Calculated values of density, lattice parameter a and electronic permittivity for crystals of space group I-43m

We calculate the density, lattice parameter a and electronic permittivity of 9 crystals of space group I-43m with PBEsol in VASP, and the table below gives the results.

| crystal | density (g/cm³) | a (Å) | electronic relative permittivity |
|---|---|---|---|
| TaTl3O4 | 9.08 | 6.79 | 5.8 |
| Na3PS4 | 2.29 | 6.92 | 4.4 |
| TaTl3Se4 | 7.73 | 7.81 | 8.4 |
| VTl3Se4 | 7.24 | 7.66 | 10.1 |
| K3SbO4 | 3.40 | 6.67 | 2.9 |
| Na3SbS4 | 2.96 | 7.10 | 5.1 |
| Na3SbO4 | 3.91 | 6.00 | 3.3 |
| Na3AsS4 | 2.65 | 6.99 | 4.8 |
| NbTl3Se4 | 7.18 | 7.79 | 9.0 |

We see lattice parameter a and electronic permittivity move together in most rows: a crystal with a larger lattice parameter a usually has a higher electronic permittivity. TaTl3Se4 and VTl3Se4 go against this tendency: TaTl3Se4 has the larger lattice parameter a (7.81 Å against 7.66 Å), yet its electronic permittivity is lower, 8.4 against 10.1.